## Distance to the site's neighbours, density of states near the Fermi level and change in volume per atom for silver-doped crystals that contain silicon, as calculated

The following table holds 8 silver-doped crystals that contain silicon. For each of them the distance to the site's neighbours, density of states near the Fermi level and change in volume per atom were calculated with PBE, and the program used was the unnamed code.

```
crystal    crystal structure                      defect  mean distance to neighbours (Å)  DOS within 0.4 eV of the Fermi level (states/eV per atom)  change in volume (%)
ZnSiAs2                  R3m  Ag-doped, cell of 28 atoms                            2.507                                                        0.2                 0.839
CoNi4Si10               Immm  Ag-doped, cell of 30 atoms                            2.537                                                        0.3                 3.931
CoSi               CsCl type  Ag-doped, cell of 32 atoms                            2.557                                                        0.6                 3.190
CoCuSi4                 R-3m  Ag-doped, cell of 24 atoms                            2.559                                                        0.3                 3.214
NiSi                    Pnma  Ag-doped, cell of 32 atoms                            2.603                                                        0.3                 2.491
ZrTi3Si4                  Pm  Ag-doped, cell of 32 atoms                            2.719                                                        0.5                 1.011
Ni4Si3Ge                  R3  Ag-doped, cell of 32 atoms                            2.747                                                        0.4                 3.071
TiVSiGe                 Pmm2  Ag-doped, cell of 32 atoms                            2.830                                                        0.8                 0.806
```

In most of the table, the density of states near the Fermi level grows with the distance to the site's neighbours, so that a larger distance to the site's neighbours tends to come with a higher density of states near the Fermi level. Ag-doped NiSi and Ag-doped CoSi go against this. Although Ag-doped NiSi has the larger distance to the site's neighbours of the two (2.603 Å and 2.557 Å), its density of states near the Fermi level of 0.3 states/eV per atom is lower than the 0.6 states/eV per atom of Ag-doped CoSi.